Below are 16 crystals that contain tin with their transverse speed of sound and refractive index at 193 nm, as calculated using VASP with PBEsol.

| crystal | structure | transverse speed of sound (km/s) | refractive index at 193 nm |
|---|---|---|---|
| GeSnO3 | cubic perovskite | 3.53 | 0.8 |
| Ca12Si3SnO4 | Im-3m | 4.16 | 1.1 |
| CdSnP2 | P-4m2 | 2.45 | 1.2 |
| Mg2SiSnAs4 | I-4 | 2.44 | 1.2 |
| Ca12SiSn3O4 | Im-3m | 3.72 | 1.3 |
| ZnSnP2 | I-42d | 2.98 | 1.3 |
| Ca3SnO | Pm-3m | 3.58 | 1.3 |
| SnTe | rock salt | 2.17 | 1.4 |
| SiSn6O8 | F-43m | 2.01 | 1.5 |
| Ba2NbSnO6 | Fm-3m | 3.13 | 1.8 |
| Cu2ZnSnSe4 | I-42m | 2.09 | 1.9 |
| Ba2SnO4 | I4/mmm | 2.86 | 2.3 |
| Mg4ZnSnO6 | P-3m1 | 3.74 | 2.3 |
| SrCaSn2O6 | P4/mmm | 3.90 | 2.4 |
| BaSnO3 | cubic perovskite | 3.66 | 2.5 |
| TiSnO3 | P4mm | 2.64 | 2.5 |

Sorting by refractive index at 193 nm does not bring the transverse speeds of sound into any recognisable pattern.